This table covers 7 crystals of two elements. The elastic constant C12, density of states near the Fermi level and elastic constant C11 shown for each were computed with PBEsol, and the runs were done in VASP 6.6.1.

| crystal | C12 (GPa) | DOS within 0.2 eV of the Fermi level (states/eV per atom) | C11 (GPa) |
|---|---|---|---|
| Ta2Nb3 (R-3m) | 159.89 | 1.292 | 259.7 |
| NbCo (CsCl type) | 182.45 | 0.989 | 254.0 |
| CuSe (zinc blende) | 77.14 | 0.777 | 86.9 |
| Cu2Pt (antifluorite) | 148.04 | 0.397 | 141.4 |
| PdSi (CsCl type) | 166.78 | 0.338 | 199.6 |
| Li3Ge (Fm-3m) | 28.08 | 0.323 | 48.2 |
| LiZn (CsCl type) | 38.50 | 0.305 | 45.1 |

Crystals with a higher density of states near the Fermi level mostly have a higher elastic constant C11 as well, though the trend is not strict. The trend does not hold for CuSe and PdSi. With 0.777 states/eV per atom against 0.338 states/eV per atom, CuSe has the higher density of states near the Fermi level, and still its elastic constant C11, at 86.9 GPa, is lower than that of PdSi, at 199.6 GPa. In this table, Ta2Nb3 has the highest density of states near the Fermi level, at 1.292 states/eV per atom, and LiZn the lowest, at 0.305 states/eV per atom.